# Crystals of space group R-3m compared by density, degree of spin polarisation near the Fermi level and volume per atom

For 11 crystals of space group R-3m, density, degree of spin polarisation near the Fermi level and volume per atom were calculated with PBE, using GPAW. The results are collected below.

```
crystal     density (g/cm³)  degree of spin polarisation (%)  volume per atom (Å³)
NaVS2                  3.14                              100                18.235
MnCoO2                 5.93                              100                10.207
CeY                    6.16                               48                30.854
V2GaAg4Si              7.99                               65                16.389
MnFe4Ni2               8.08                               19                11.616
Mn2GaAg4Si             8.08                               14                16.411
Fe4Ni2Cu               8.13                               67                11.793
Fe3Ni2                 8.13                               70                11.633
Mn2GaAg4Pb             9.25                               21                18.370
GaFe3Bi                9.56                                3                15.501
CoIr                  16.12                               12                12.933
```

Averaged over the 4 crystals that contain gallium, the degree of spin polarisation near the Fermi level is 26 %. For the remaining crystals it is 59 %. Crystals with higher degrees of spin polarisation near the Fermi level mostly have lower densities. The trend does not always hold. Fe3Ni2 has a higher degree of spin polarisation near the Fermi level than CeY (70 % against 48 %), yet its density is higher: 8.13 g/cm³ compared with 6.16 g/cm³. Whether every crystal listed here can actually be made is not settled by these calculations. Some of them are known only on paper.